We calculated the volume per atom and formation energy of 9 crystals that contain mercury with PET-OMAD-S, using UPET, and collect the results in the table below.

```
crystal     structure  volume per atom (Å³)  formation energy (eV/atom)
Ca2HgC3N6        C2/m                 14.07                     -0.4931
Hg2TeSe          P3m1                 31.71                     -0.1533
ZnHgSnSe3S         P1                 26.00                     -0.3886
Zn5Hg3S8           Pm                 21.32                     -0.5651
Zn3Hg2TeS4        R3m                 22.96                     -0.4742
Cd2HgTe3       Cmc2_1                 34.37                     -0.2941
Hg4TeSe2S        P3m1                 29.30                     -0.1608
ZnHg4Te4Se        R3m                 32.11                     -0.1860
Ga2HgTe4          I-4                 31.24                     -0.2602
```

The volume per atom and the formation energy are positively correlated: where the volume per atom is larger, the formation energy is usually higher too. This trend is not without exceptions. Cd2HgTe3 has a larger volume per atom than Hg4TeSe2S (34.37 Å³ against 29.30 Å³), yet its formation energy is lower (-0.2941 eV/atom against -0.1608 eV/atom). Averaged over the 6 crystals that contain tellurium, the volume per atom is 30.28 Å³, against 20.46 Å³ for the others. Of all entries, the volume per atom is largest for Cd2HgTe3, at 34.37 Å³, and smallest for Ca2HgC3N6, at 14.07 Å³.